This data set lists the volume per atom and formation energy of 16 crystals that contain zinc, all calculated with PBE+D3 in VASP.

| crystal | volume per atom (Å³) | formation energy (eV/atom) |
|---|---|---|
| ZnSe (zinc blende) | 22.68 | −0.7039 |
| ZnSe (NiAs type) | 18.96 | −0.4104 |
| ZnCdO2 (Cmmm) | 15.07 | −1.2150 |
| Cu2ZnSnS4 (I-42m) | 19.80 | −0.5418 |
| Zn2SeS (P-4m2) | 21.07 | −0.7825 |
| LaZn (CsCl type) | 25.46 | −0.2942 |
| Zn2AgAu (Heusler) | 15.73 | −0.2437 |
| Zn2CuAu (Heusler) | 14.27 | −0.2457 |
| ZnCd2Hg2Te5 (Imm2) | 33.60 | −0.2752 |
| ZnCu (P4mm) | 12.44 | −0.0480 |
| MgZn2CdO4 (Amm2) | 13.82 | −1.6213 |
| Cu2ZnSnS4 (I-4) | 19.81 | −0.5447 |
| ZnSe (rock salt) | 18.76 | −0.4375 |
| Ca4Li2ZnCd (R-3m) | 27.07 | −0.1920 |
| Cu2ZnSnS4 (Pmn2_1) | 19.81 | −0.5350 |
| Zn2SeS (P3m1) | 21.10 | −0.7753 |

Among the crystals listed, the highest formation energy belongs to ZnCu (−0.0480 eV/atom) and the lowest formation energy to MgZn2CdO4 (−1.6213 eV/atom). The volumes per atom do not follow the formation energies in any clear way across this set. The 4 crystals that contain cadmium have a mean formation energy of −0.8259 eV/atom, compared with −0.4636 eV/atom for the rest.